Here we collect calculated values of the mean nearest-neighbour distance and longitudinal speed of sound for 18 crystals that contain cobalt. Every value comes from MACE-MPA-0 calculations run in MACE 0.3.16.

| crystal | mean nearest-neighbour distance (Å) | longitudinal speed of sound (km/s) |
|---|---|---|
| Y2FeCo3B4 (C222) | 2.1772 | 6.7 |
| Co3PtSi4 (Amm2) | 2.3385 | 5.5 |
| CoIrSiGe (Pmn2_1) | 2.3706 | 5.2 |
| Mn2Co2SiGe (P-6m2) | 2.3806 | 5.6 |
| Nb2Co7 (C2/m) | 2.4286 | 6.2 |
| CdCoSe2 (Cm) | 2.4482 | 2.9 |
| CoCu2 (C2/m) | 2.4523 | 5.2 |
| Fe3Co2 (I4/mmm) | 2.4707 | 6.6 |
| MnCoNi6 (Pmm2) | 2.4770 | 5.9 |
| Al2FeCo4W (R-3m) | 2.4825 | 6.0 |
| Fe3Co2Ni7 (P2/m) | 2.4928 | 6.2 |
| Co3Ni4Sn4 (P3m1) | 2.5091 | 4.6 |
| Co3Pd (Imm2) | 2.5167 | 5.6 |
| Co3Cu2Ag2Rh (P1) | 2.5247 | 4.6 |
| Co3Ni3PtW (P-4m2) | 2.5402 | 5.4 |
| Al2CoPt (P4/mmm) | 2.5897 | 5.5 |
| CoRh (WC type) | 2.6001 | 6.1 |
| TaNb5Co4Cu2 (I4/mmm) | 2.6760 | 4.8 |

For the mean nearest-neighbour distance, the extremes are TaNb5Co4Cu2 (2.6760 Å) and Y2FeCo3B4 (2.1772 Å), the former being the largest and the latter the smallest. The mean nearest-neighbour distance and the longitudinal speed of sound show no obvious connection across these crystals. Compare Nb2Co7 and CdCoSe2: their mean nearest-neighbour distances are almost equal, at 2.4286 Å and 2.4482 Å, whereas their longitudinal speeds of sound differ markedly, at 6.2 km/s and 2.9 km/s.